# Results for the effective hole mass and formation energy of crystals of four elements

The table lists the effective hole mass and formation energy of 19 crystals of four elements, calculated with PBEsol in VASP.

<table>
<tr><th>crystal</th><th>structure</th><th>hole mass (mₑ)</th><th>formation energy (eV/atom)</th></tr>
<tr><td>La2LuScO6</td><td>R3</td><td>1.103</td><td>-3.48</td></tr>
<tr><td>Zr4Ti3SnO16</td><td>Pmm2</td><td>2.603</td><td>-3.10</td></tr>
<tr><td>BaTi2SnO6</td><td>Imm2</td><td>0.859</td><td>-2.80</td></tr>
<tr><td>Mg2MoSiO7</td><td>Cm</td><td>3.200</td><td>-2.58</td></tr>
<tr><td>Mg3Zn2CdO6</td><td>P1</td><td>0.941</td><td>-2.02</td></tr>
<tr><td>MgZnSn2O6</td><td>Pm</td><td>2.485</td><td>-1.75</td></tr>
<tr><td>SiGeSn2O8</td><td>R3m</td><td>2.811</td><td>-1.72</td></tr>
<tr><td>Na4SrSe2I2</td><td>P4/mmm</td><td>0.862</td><td>-1.26</td></tr>
<tr><td>Sc2AlInN4</td><td>I-4m2</td><td>0.663</td><td>-1.21</td></tr>
<tr><td>Mg6TeSe3S2</td><td>P3m1</td><td>0.472</td><td>-1.19</td></tr>
<tr><td>Mg7HgTe2S6</td><td>P3m1</td><td>0.440</td><td>-1.07</td></tr>
<tr><td>Li3NbTeS3</td><td>R3m</td><td>1.755</td><td>-1.00</td></tr>
<tr><td>Tl2BiAsCl8</td><td>Immm</td><td>0.501</td><td>-0.87</td></tr>
<tr><td>Cd4TeSeS2</td><td>Cm</td><td>0.196</td><td>-0.52</td></tr>
<tr><td>Cd8Te3Se4S</td><td>P3m1</td><td>0.145</td><td>-0.48</td></tr>
<tr><td>Al3Ga4SbAs6</td><td>I-4m2</td><td>0.135</td><td>-0.30</td></tr>
<tr><td>AlGa2In3P6</td><td>P3m1</td><td>0.240</td><td>-0.29</td></tr>
<tr><td>ZnBeSi2As4</td><td>I-42m</td><td>0.179</td><td>-0.16</td></tr>
<tr><td>Si8GeSnC10</td><td>R3m</td><td>0.615</td><td>-0.03</td></tr>
</table>

Among these crystals, the effective hole mass was largest for Mg2MoSiO7, with 3.200 mₑ, and smallest for Al3Ga4SbAs6, with 0.135 mₑ. In general, a larger effective hole mass went together with a lower formation energy, although not in every case. One deviation concerned Si8GeSnC10 and Cd4TeSeS2. Although Si8GeSnC10 had the larger effective hole mass, with 0.615 mₑ against 0.196 mₑ, its formation energy (-0.03 eV/atom) was higher than that of Cd4TeSeS2 (-0.52 eV/atom). SiGeSn2O8 and La2LuScO6 also departed from the trend. Although the effective hole mass of SiGeSn2O8 (2.811 mₑ) was larger than that of La2LuScO6 (1.103 mₑ), the formation energy of SiGeSn2O8 was higher, at -1.72 eV/atom compared with -3.48 eV/atom.